Calculations with revPBE in FLEUR MaX-R8.1 provide the band gap and effective hole mass of the 8 crystals of three elements gathered in the table below. Before these calculations were made, the structures had been relaxed with a different method, PBEsol.

| crystal | structure | band gap (eV) | hole mass (mₑ) |
|---|---|---|---|
| CaBe2P2 | P-3m1 | 0.8 | 0.272 |
| CaZn2N2 | P-3m1 | 0.9 | 0.296 |
| LaTeF | P4/nmm | 0.6 | 0.397 |
| Li4SeS | R-3m | 3.1 | 0.649 |
| ScInN2 | R3m | 1.4 | 0.950 |
| K4Br3Cl | Im-3m | 4.6 | 1.067 |
| Rb4ICl3 | Pm-3m | 4.8 | 1.277 |
| Cs2TeCl6 | Fm-3m | 2.7 | 2.246 |

The largest effective hole mass in the table belongs to Cs2TeCl6 and the smallest to CaBe2P2, the two values being 2.246 mₑ and 0.272 mₑ. A tendency can be seen between the two properties, in that a larger effective hole mass usually comes with a larger band gap. A departure from this tendency is seen for Cs2TeCl6 and K4Br3Cl. Of the two, Cs2TeCl6 has the larger effective hole mass, 2.246 mₑ compared with 1.067 mₑ, whereas its band gap, 2.7 eV, is smaller than the 4.6 eV of K4Br3Cl. Among the 3 crystals that contain chlorine, the effective hole mass is 1.530 mₑ on average, while the remaining crystals give a mean of 0.513 mₑ.

Measured band gaps are usually larger than those calculated with revPBE.